# Net spin moment per atom and density of states near the Fermi level of crystals that contain lanthanum, calculated values

Listed in this table are 8 crystals that contain lanthanum, together with their net spin moment per atom and density of states near the Fermi level. All values were calculated with LDA using GPAW. Structural relaxation preceded these calculations and was carried out with PBEsol.

| crystal | structure | net moment per atom (μB) | DOS within 0.2 eV of the Fermi level (states/eV per atom) |
|---|---|---|---|
| LaCo5 | P6/mmm | 1.07 | 1.703 |
| LaMnZn2 | P4/mmm | 0.78 | 0.806 |
| LaMn2Ge2 | I4/mmm | 0.71 | 0.656 |
| LaMnSi2 | Cmcm | 0.41 | 0.548 |
| LaCrGe3 | P6_3/mmc | 0.24 | 0.373 |
| La2AlFeO6 | P4/mmm | 0.23 | 0.254 |
| La2TiMnS6 | Fm-3m | 0.20 | 0.500 |
| LaTiAl2O6 | P-3m1 | 0.10 | 0.433 |

Crystals with a higher density of states near the Fermi level tend, on the whole, to have a larger net spin moment per atom as well. An exception is found in La2TiMnS6 and LaCrGe3. The density of states near the Fermi level of La2TiMnS6 is higher (0.500 states/eV per atom against 0.373 states/eV per atom), but its net spin moment per atom, at 0.20 μB, is smaller than that of LaCrGe3, at 0.24 μB. At the upper end of the range in net spin moment per atom stands LaCo5, with 1.07 μB. At the lower end stands LaTiAl2O6, with 0.10 μB.